We consider here 9 crystals of space group R-3m that contain tellurium, whose lattice parameter c and static permittivity were computed with PBEsol in VASP and are listed in the table that follows.

| crystal | c (Å) | static relative permittivity |
|---|---|---|
| SrMgTe2 | 21.78 | 15.45 |
| BaSrTe2 | 23.49 | 12.15 |
| LiYTe2 | 20.83 | 19.90 |
| KLuTe2 | 24.32 | 13.40 |
| RbYTe2 | 25.24 | 13.02 |
| RbLuTe2 | 25.20 | 13.21 |
| KLaTe2 | 24.19 | 12.97 |
| NaLaTe2 | 22.07 | 15.33 |
| CsLaTe2 | 26.30 | 12.85 |

The extremes of static permittivity are found in LiYTe2 (19.90) and BaSrTe2 (12.15). A higher static permittivity tends to go with a smaller lattice parameter c in this table. Compare RbYTe2 with BaSrTe2. With 13.02 against 12.15, RbYTe2 has a higher static permittivity, yet its lattice parameter c of 25.24 Å is larger than the 23.49 Å of BaSrTe2.